# Sheets that contain sulfur: band gap, mean nearest-neighbour distance and ionisation energy

Here are band gap, mean nearest-neighbour distance and ionisation energy for 10 sheets that contain sulfur. The calculations used LDA and were carried out in GPAW.

| crystal | form | band gap (eV) | mean nearest-neighbour distance (Å) | ionisation energy (eV) |
|---|---|---|---|---|
| MnSnP2Se5S | single layer | 0.5 | 2.269 | 4.928 |
| NbReW2S8 | single layer | 1.8 | 2.377 | 6.058 |
| WS2 | turned 180°, S over W | 1.3 | 2.384 | 5.499 |
| WMoSeS3 | single layer | 1.8 | 2.396 | 5.878 |
| MoTeS | 4 layers | 0.0 | 2.489 | 5.295 |
| HfS2 | 3 layers | 0.8 | 2.511 | 6.360 |
| ZrHfS4 | single layer | 0.9 | 2.513 | 6.447 |
| Pt2SnTe4S2 | single layer | 1.1 | 2.517 | 5.496 |
| ZrS2 | parallel, S over a deeper S | 0.8 | 2.528 | 6.447 |
| SnS2 | parallel, S over a deeper S | 1.4 | 2.552 | 6.835 |

The mean nearest-neighbour distance ranges from 2.269 Å for MnSnP2Se5S to 2.552 Å for SnS2. A higher ionisation energy tends to go with a larger mean nearest-neighbour distance. NbReW2S8 and MoTeS are one exception to this. The ionisation energy of NbReW2S8 is higher (6.058 eV against 5.295 eV). Its mean nearest-neighbour distance is smaller (2.377 Å against 2.489 Å).